## Crystals of three elements: calculated mean nearest-neighbour distance and minimum direct gap

Calculated with LDA in GPAW 26.7.0, the mean nearest-neighbour distance and minimum direct gap of 10 crystals of three elements are collected in the table below.

| crystal | structure | mean nearest-neighbour distance (Å) | minimum direct gap (eV) |
|---|---|---|---|
| SrCd2As2 | P-3m1 | 2.759 | 0.20 |
| CsNa2As | Heusler | 3.260 | 0.68 |
| Lu2Ge2O5 | P-3m1 | 2.230 | 0.76 |
| W2Se3S | Cm | 2.444 | 1.35 |
| TiPtSn | half-Heusler | 2.641 | 1.56 |
| NaInS2 | R-3m | 2.662 | 1.93 |
| Sc2GaN3 | P-3m1 | 2.166 | 1.96 |
| MoPbO4 | I4_1/a | 1.885 | 2.58 |
| Zn4WO7 | F-43m | 1.894 | 2.81 |
| TaAlO4 | P-4m2 | 1.893 | 3.06 |

Where mean nearest-neighbour distance is larger, minimum direct gap is usually smaller. Compare NaInS2 with Lu2Ge2O5. The mean nearest-neighbour distance of NaInS2 is larger (2.662 Å against 2.230 Å), yet its minimum direct gap (1.93 eV) is larger than that of Lu2Ge2O5 (0.76 eV).

At the top of the minimum direct gap range sits TaAlO4 with 3.06 eV. At the bottom is SrCd2As2 with 0.20 eV. Mean minimum direct gap: 2.30 eV for the 4 crystals that contain oxygen, 1.28 eV for all others.